Calculated maximum zone-centre phonon frequency without LO shift, Poisson's ratio and elastic constant C44 of crystals that contain potassium

Below are PET-MAD-S 1.6 values of maximum zone-centre phonon frequency without LO shift, Poisson's ratio and elastic constant C44 for 11 crystals that contain potassium, all calculated with UPET 0.3.1.

| crystal | structure | max. phonon at Γ, no LO shift (cm⁻¹) | Poisson's ratio | C44 (GPa) |
|---|---|---|---|---|
| KAgSnF6 | F-43m | 564.2 | 0.40 | 4.64 |
| K2Be2SbAs | P-6m2 | 563.3 | 0.20 | 17.67 |
| K2PdF4 | P4/mmm | 524.5 | 0.27 | 11.84 |
| KClF4 | I4/mcm | 498.9 | 0.33 | 9.94 |
| KClF2 | R-3m | 480.2 | 0.36 | 13.41 |
| K2Na3F5 | I4/mmm | 367.6 | 0.26 | 17.36 |
| KSnPBr2 | P-6m2 | 341.0 | 0.29 | 14.10 |
| KSnP | P6_3mc | 304.5 | 0.23 | 18.92 |
| K2ZnCdSb2 | P-6m2 | 192.3 | 0.20 | 12.94 |
| K2AgI3 | P-3m1 | 146.2 | 0.37 | 10.34 |
| K6HgTe4 | P6_3mc | 144.9 | 0.30 | 7.94 |

- K6HgTe4 sits at the bottom of the maximum zone-centre phonon frequency without LO shift range with 144.9 cm⁻¹, and KAgSnF6 at the top with 564.2 cm⁻¹.
- No clear trend connects Poisson's ratio with maximum zone-centre phonon frequency without LO shift in this set.
- A mean maximum zone-centre phonon frequency without LO shift of 487.1 cm⁻¹ holds for the 5 crystals that contain fluorine, compared with 282.0 cm⁻¹ for the remaining ones.